Calculated effective hole mass and minimum direct gap of crystals that contain zinc

VASP 6.6.1 calculations at the LAK level were carried out for 7 crystals that contain zinc, and the resulting effective hole mass and minimum direct gap are tabulated below. The calculations were performed on structures previously relaxed at the r2SCAN level.

```
crystal      structure  hole mass (mₑ)  minimum direct gap (eV)
ZnCdHg2Te4        Pmm2           0.101                     0.44
Zn2Cd3HgTe6         Cm           0.226                     0.95
Zn2Cd3HgSe6         Cm           0.299                     1.12
Zn2Cd4Se5S        P3m1           0.426                     1.52
Zn2Cd3HgS6          Cm           0.475                     1.69
Zn2CdS3         Cmc2_1           0.518                     2.70
ZnGe2O5            P-1           2.698                     3.22
```

Sorting by minimum direct gap reproduces the order by effective hole mass exactly, with no crystal out of place. Along Zn2Cd3HgS6 0.475 mₑ, Zn2Cd3HgSe6 0.299 mₑ, Zn2Cd3HgTe6 0.226 mₑ, where only one element changes down a group of the periodic table, the effective hole mass decreases steadily. When the 4 crystals that contain mercury are taken separately, their mean effective hole mass is 0.275 mₑ, against 1.214 mₑ for all others. Of all entries, the effective hole mass is largest for ZnGe2O5 (2.698 mₑ) and smallest for ZnCdHg2Te4 (0.101 mₑ).